Distance to the site's neighbours and change in volume per atom for a set of point defects in crystals that contain tin

GPAW 26.7.0 was used to compute the distance to the site's neighbours and change in volume per atom of 13 point defects in crystals that contain tin with r2SCAN. The table collects the results.

```
crystal   crystal structure                      defect  mean distance to neighbours (Å)  change in volume (%)
Cu3Sn              P6_3/mmc                    16.7% Pt                             2.75                   3.4
Ca2Ge2Sn             P4/mbm                    12.5% Sb                             2.65                   2.9
Si2GeSn                P3m1                      25% Bi                             2.76                   2.5
LiMgPdSn              F-43m                      25% In                             2.84                   1.8
SiGe2Sn                Pmm2                    16.7% As                             2.50                   1.5
Pd3Sn            Cu3Au type  Bi-doped, cell of 32 atoms                             2.88                   0.8
SiSn                  P-3m1                     6.25% P                             2.63                   0.3
Si4SnC5                P3m1  In-doped, cell of 40 atoms                             2.13                  -0.2
AuSnBi                 P3m1  Sb-doped, cell of 27 atoms                             2.74                  -0.2
Si5SnC6                P3m1                     16.7% N                             1.92                  -0.7
Hf2SnC             P6_3/mmc                       25% N                             2.27                  -1.1
Si3Sn                  Pmma                      25% Ga                             2.55                  -2.8
SnC7                  P-43m  Al-doped, cell of 32 atoms                             1.82                  -3.2
```

At the top for distance to the site's neighbours stands Bi-doped Pd3Sn, with 2.88 Å. At the bottom stands Al-doped SnC7, with 1.82 Å. In most cases, the crystal with the larger change in volume per atom also has the larger distance to the site's neighbours. Ca2Ge2Sn with 12.5% Sb and Bi-doped Pd3Sn go against the trend. The change in volume per atom is 2.9 % for Ca2Ge2Sn with 12.5% Sb and 0.8 % for Bi-doped Pd3Sn. But the distance to the site's neighbours is 2.65 Å for Ca2Ge2Sn with 12.5% Sb and 2.88 Å for Bi-doped Pd3Sn, so it is smaller for Ca2Ge2Sn with 12.5% Sb. SiGe2Sn with 16.7% As breaks the pattern too when set beside Sb-doped AuSnBi. It has the larger change in volume per atom of the two, 1.5 % against -0.2 %. Its distance to the site's neighbours of 2.50 Å is still smaller than the 2.74 Å found for Sb-doped AuSnBi.